# Sheets that contain chlorine: ionisation energy, band gap and electron affinity

We calculated the ionisation energy, band gap and electron affinity of 8 sheets that contain chlorine. The method was LDA. The program was SIESTA. The results are collected in the table below. Keep in mind how the structures were prepared. They were relaxed earlier with PBE+D3(BJ).

```
crystal	form	ionisation energy (eV)	band gap (eV)	electron affinity (eV)
MgZnCl4	single layer	8.1	5.00	3.142
Re3S4Cl	single layer	6.9	1.45	5.494
NbS2Cl2	2 layers	5.7	1.42	4.279
Zr2TiSnN4Cl4	single layer	6.8	1.29	5.538
Re3Se4Cl	2 layers	6.4	1.10	5.318
ZrCl2	single layer	4.2	0.99	3.221
Li2ReCl6	2 layers	6.4	0.67	5.710
CuTe2Cl	2 layers	5.3	0.65	4.675
```

There is a tendency in the table. Crystals with a larger band gap generally show a higher ionisation energy. It holds for most crystals, but not necessarily for all. Here is one exception. The band gap of NbS2Cl2 is 1.42 eV, and that of Re3Se4Cl is 1.10 eV. So NbS2Cl2 has the larger band gap. But the ionisation energy of NbS2Cl2 is lower: 5.7 eV, compared with 6.4 eV for Re3Se4Cl.